Elastic constant C13, elastic constant C11 and volume per atom in a set of crystals that contain hafnium

Below are the elastic constant C13, elastic constant C11 and volume per atom of 9 crystals that contain hafnium. They were calculated with SevenNet-l3i5. The program was SevenNet.

\begin{tabular}{lrrr}
\hline
crystal & C13 (GPa) & C11 (GPa) & volume per atom (Å³) \\
\hline
HfGeSe4 (I4\_1/a) & 52 & 102.8 & 23.6 \\
Hf5Al2C3 (R-3m) & 91 & 254.3 & 16.0 \\
HfTiO2 (P-6) & 151 & 304.3 & 11.2 \\
Ba3HfO5 (I4/mcm) & 46 & 90.7 & 19.5 \\
HfSnO4 (P-42\_1m) & 143 & 238.5 & 12.7 \\
HfNb3O8 (P-42m) & 98 & 320.9 & 11.1 \\
HfNbO4 (I4\_1md) & 166 & 398.0 & 12.6 \\
ZrHfTaN3 (P3m1) & 215 & 400.5 & 11.5 \\
NaLaHf2O6 (P4/mmm) & 105 & 317.1 & 13.8 \\
\hline
\end{tabular}

Among these crystals, the volume per atom is largest for HfGeSe4 (23.6 Å³). It is smallest for HfNb3O8 (11.1 Å³). As a rule, a higher elastic constant C11 goes with a smaller volume per atom in this table. Compare HfNbO4 with HfTiO2. The elastic constant C11 is higher for HfNbO4 (398.0 GPa against 304.3 GPa). The volume per atom is larger for HfNbO4 (12.6 Å³ against 11.2 Å³). This runs against the tendency. ZrHfTaN3 and HfNb3O8 form another exception. ZrHfTaN3 has the higher elastic constant C11, at 400.5 GPa against 320.9 GPa. Yet its volume per atom is larger, at 11.5 Å³ against 11.1 Å³.